This section reports calculated electron affinity and band gap for 10 single layers. All values come from PBEsol calculations carried out in VASP.

\begin{tabular}{lrr}
\hline
crystal & electron affinity (eV) & band gap (eV) \\
\hline
HfSnO3 & 2.058 & 3.443 \\
AlHSO & 2.281 & 3.371 \\
TlI & 2.629 & 2.512 \\
SnPbBr4 & 4.268 & 2.103 \\
W3Te2S4 & 3.553 & 1.530 \\
WTeO & 3.317 & 0.525 \\
Ge3Sn3Se8S4 & 5.503 & 0.314 \\
Zr3PtSe8 & 5.119 & 0.219 \\
PtSnTe4 & 4.861 & 0.000 \\
VCrCl6 & 5.754 & 0.000 \\
\hline
\end{tabular}

There is a general tendency for the band gap to be smaller where the electron affinity is larger, although the pattern is not strict. SnPbBr4 and WTeO illustrate an exception: the electron affinity of SnPbBr4 (4.268 eV) is larger than that of WTeO (3.317 eV), but the band gap of SnPbBr4 (2.103 eV) is larger than that of WTeO (0.525 eV).